Data memo: volume per atom, formation energy and minimum direct gap of crystals of space group P-6m2

Scope: 12 crystals of space group P-6m2. Quantities: volume per atom, formation energy and minimum direct gap. Method: optB88-vdW, run in CP2K. The mean atomic mass is given for reference. It comes from the formula, not from the calculations.

| crystal | volume per atom (Å³) | mean atomic mass (u) | formation energy (eV/atom) | minimum direct gap (eV) |
|---|---|---|---|---|
| YPbAsI2 | 45.22 | 124.97 | -0.720 | 0.746 |
| LuPbAsI2 | 44.81 | 142.18 | -0.666 | 0.926 |
| ScPbAsI2 | 41.74 | 116.18 | -0.708 | 0.896 |
| ZnPbTe2 | 39.56 | 131.94 | -0.230 | 0.699 |
| ZnSnSeS | 30.56 | 73.78 | -0.425 | 0.879 |
| ZnPbS2 | 28.54 | 84.17 | -0.602 | 0.561 |
| GaInSe2 | 28.29 | 85.62 | -0.548 | 0.240 |
| ZnSnS2 | 28.21 | 62.05 | -0.579 | 0.701 |
| ZnCdSeS | 27.04 | 72.21 | -0.514 | 0.967 |
| WTeSe | 24.20 | 130.14 | -0.253 | 0.227 |
| Mo2SeS3 | 18.97 | 61.18 | -0.993 | 0.838 |
| B2AsN | 13.61 | 27.64 | 0.606 | 0.628 |

- YPbAsI2 has the largest volume per atom in the table, 45.22 Å³, and B2AsN the smallest, 13.61 Å³.
- Crystals with a higher mean atomic mass mostly have a larger volume per atom as well.
- Compare WTeSe and ZnSnSeS. The mean atomic mass is 130.14 u for WTeSe and 73.78 u for ZnSnSeS, and the volume per atom is 24.20 Å³ for WTeSe and 30.56 Å³ for ZnSnSeS. The crystal with the higher mean atomic mass thus has the smaller volume per atom, against the tendency.
- The 3 crystals that contain iodine have a mean volume per atom of 43.92 Å³. The others average 26.55 Å³.
- With a mean atomic mass of 131.94 u for ZnPbTe2 and 130.14 u for WTeSe, the two are almost equal in mean atomic mass. Their volume per atom, at 39.56 Å³ and 24.20 Å³, is not.

Caveat: these results do not establish that every crystal here can be made. Some exist only on paper.